**Density of states near the Fermi level, mean nearest-neighbour distance and net spin moment per atom computed for sheets that contain phosphorus**

This table contains calculated values of the density of states near the Fermi level, mean nearest-neighbour distance and net spin moment per atom for 7 sheets that contain phosphorus. The calculations were made with rev-vdW-DF2 in VASP.

```
crystal,form,DOS within 0.2 eV of the Fermi level (states/eV per atom),mean nearest-neighbour distance (Å),net moment per atom (μB)
Mn2P2Te3S3,2 layers,0.36,2.32,0.87
Fe2PCl,3 layers,0.67,2.32,1.07
MnPSe3,2 layers,0.41,2.32,0.91
Fe2PBr,3 layers,0.70,2.35,1.12
Mn2As3P2Cl3,2 layers,0.25,2.41,0.86
CrPI,"parallel, P over a hollow",0.61,2.50,0.67
MnInPCl,single layer,0.60,2.54,0.69
```

The net spin moment per atom mostly decreases as the mean nearest-neighbour distance increases. This does not hold for Fe2PBr and Mn2P2Te3S3. The mean nearest-neighbour distance of Fe2PBr is larger, 2.35 Å against 2.32 Å, while its net spin moment per atom is larger, 1.12 μB against 0.87 μB.